Below are the density, formation energy and lattice parameter a of 8 crystals of space group Fmm2 that contain antimony. They come from r2SCAN calculations in VASP.

| crystal | density (g/cm³) | formation energy (eV/atom) | a (Å) |
|---|---|---|---|
| Al2GaIn5Sb2P6 | 4.57 | -0.3773 | 8.32 |
| Al2Ga5InSb2P6 | 4.29 | -0.4339 | 8.04 |
| Au12Pb3Sb | 15.36 | -0.0097 | 9.11 |
| Ga4GeSb2Te | 5.41 | -0.2167 | 8.59 |
| Au12Sn3Sb | 15.26 | 0.0123 | 10.49 |
| Al8SbAs4PN2 | 3.76 | -0.5575 | 7.64 |
| Au12Bi3Sb | 15.50 | 0.0539 | 9.10 |
| In3Au12Sb | 15.68 | -0.0876 | 9.50 |

Density and formation energy mostly rise together. A higher density usually comes with a higher formation energy. In3Au12Sb and Au12Sn3Sb go against this trend. The density of In3Au12Sb is higher (15.68 g/cm³ against 15.26 g/cm³). Yet its formation energy is lower: -0.0876 eV/atom against 0.0123 eV/atom. The highest formation energy in the table belongs to Au12Bi3Sb (0.0539 eV/atom). The lowest formation energy belongs to Al8SbAs4PN2 (-0.5575 eV/atom). The mean formation energy is -0.4562 eV/atom among the 3 crystals that contain phosphorus and -0.0496 eV/atom among the remaining ones.